The table lists the band gaps of 21 crystals that contain cadmium, which I calculated with GLLB-SC in GPAW 26.7.0. The calculations start from structures previously relaxed with PBE. Only the mean atomic mass is not a calculated quantity here, since it follows from the formula.

```
crystal,band gap (eV),mean atomic mass (u)
HgCdSe2 (C2),0.84,118
MgZnCdHgTe4 (I-4),1.40,114
ZnCd2Te3 (P3m1),1.15,112
Zn2Cd3Te2Se2S (Cm),0.99,91
ZnCd2TeSeS (Pmn2_1),1.12,88
Zn3CdTeSe3 (Pmm2),1.41,84
ZnCd3Se3S (Pm),1.53,84
ZnCd2TeS2 (Imm2),1.19,80
Cd3SeS2 (P3m1),1.62,80
Zn2CdSe3 (Cm),1.63,80
ZnCdHgS3 (Cm),1.57,79
Cd4SeS3 (P-43m),1.94,78
MgCdTeS (R3m),2.02,74
Mg5Cd5Se8S2 (Cm),2.53,69
MgCd3SeS3 (P3m1),2.70,67
ZnCd2S3 (I-4m2),2.45,64
CdZnS2 (R3m),2.49,60
CdZnS2 (P6_3mc),2.52,60
MgZnCd2S4 (I-4),3.32,55
MgCd2SnO4 (Pmm2),1.84,54
CdF2 (fluorite),6.03,50
```

In general, where the band gap is larger, the mean atomic mass tends to be lower. Compared with MgCd2SnO4, Mg5Cd5Se8S2 has a larger band gap (2.53 eV against 1.84 eV) and still a mean atomic mass that is higher (69 u against 54 u). I also see the tendency broken for MgZnCdHgTe4 against ZnCd2TeSeS. With 1.40 eV, MgZnCdHgTe4 has a larger band gap than ZnCd2TeSeS (1.12 eV), while its mean atomic mass (114 u) is higher than that of ZnCd2TeSeS (88 u). Split by whether they contain tellurium, the crystals give mean band gaps of 1.33 eV (the 7 that do) and 2.36 eV (the rest). MgZnCdHgTe4 and Zn3CdTeSe3 have nearly the same band gap (1.40 eV and 1.41 eV) but clearly different mean atomic masses (114 u and 84 u). The largest band gap I found is that of CdF2 (6.03 eV). The smallest band gap is that of HgCdSe2 (0.84 eV).